## Band gap and elastic constant C12 of crystals of space group R3 that contain phosphorus, calculated values

I computed the band gap and elastic constant C12 for 6 crystals of space group R3 that contain phosphorus with PBEsol, using the unnamed plane-wave code, and collect the results in the following table.

```
crystal    band gap (eV)  C12 (GPa)
SiBPN4              4.12     121.04
Al7As6P             1.35      47.67
AlGa4InP6           1.23      53.73
Ga7As3P4            1.20      46.11
Ga7As6P             0.61      42.27
TaWMoP3             0.00     134.86
```

No clear tendency links the elastic constant C12 to the band gap among these crystals. Among these crystals, the elastic constant C12 of TaWMoP3 is highest, at 134.86 GPa, while that of Ga7As6P is lowest, at 42.27 GPa.

Whether all of these crystals can be made is not something these calculations show, and some exist only on paper.